The table below lists 13 crystals of space group R3m with their Poisson's ratio and Young's modulus, all calculated with PET-MAD-S 1.6 in UPET.

```
crystal      Poisson's ratio  Young's modulus (GPa)
InBSbAs                0.239                  103.6
ZnRuP2                 0.467                   19.4
Y4GaN5                 0.366                   95.3
Al5Sb3P2               0.271                   82.1
SiPb3                  0.343                   36.2
CdGeN2                 0.322                  136.3
TiWC                   0.359                  195.3
ZrSi3GeSnN8            0.249                  348.3
GeSnPb2                0.329                   41.8
AlB6P7                 0.189                  280.7
AlB4As2P3              0.176                  236.6
Zn5Te4Se               0.283                   63.7
Al4As3P                0.255                  103.5
```

There is a tendency for the Young's modulus to be lower where the Poisson's ratio is higher. TiWC has a higher Poisson's ratio than Al5Sb3P2 (0.359 vs. 0.271), yet the Young's modulus of TiWC is higher: 195.3 GPa vs. 82.1 GPa. ZnRuP2 sits at the low end with a Young's modulus of 19.4 GPa, and ZrSi3GeSnN8 at the high end with 348.3 GPa.

The calculations do not settle whether each of these crystals can be made. Some are paper structures only.